## Table of distance to the site's neighbours and change in volume per atom: point defects in crystals that contain barium

Here we compare 9 point defects in crystals that contain barium by their distance to the site's neighbours and change in volume per atom. The values are not measured but calculated, with SevenNet-0 in SevenNet 0.13.0.

| crystal | crystal structure | defect | mean distance to neighbours (Å) | change in volume (%) |
|---|---|---|---|---|
| BaRuO3 | P6_3/mmc | Se-doped, cell of 30 atoms | 2.436 | 5.57 |
| BaZrS3 | Pnma | 25% Bi | 2.750 | 3.97 |
| BaZrO3 | cubic perovskite | Br-doped, cell of 40 atoms | 2.508 | 3.44 |
| BaAl9Fe2 | P6/mmm | 16.7% Au | 2.646 | 1.98 |
| BaClF | P4/nmm | 12.5% O | 2.616 | 0.70 |
| BaSrTa2O6 | P4/mmm | F-doped, cell of 40 atoms | 2.158 | 0.55 |
| Ba3Ti2O7 | Fmm2 | N-doped, cell of 24 atoms | 2.069 | 0.51 |
| BaAl4 | Immm | 20% Rb, −3% biaxial strain in the (100) plane | 3.547 | 0.18 |
| BaCd2SeC | P3m1 | As-doped, −1% biaxial strain in the (0001) plane, cell of 30 atoms | 2.657 | −0.63 |

Knowing the change in volume per atom of a crystal in this table tells us little about its distance to the site's neighbours. Of all the crystals listed, BaAl4 with 20% Rb has the largest distance to the site's neighbours (3.547 Å) and N-doped Ba3Ti2O7 the smallest (2.069 Å).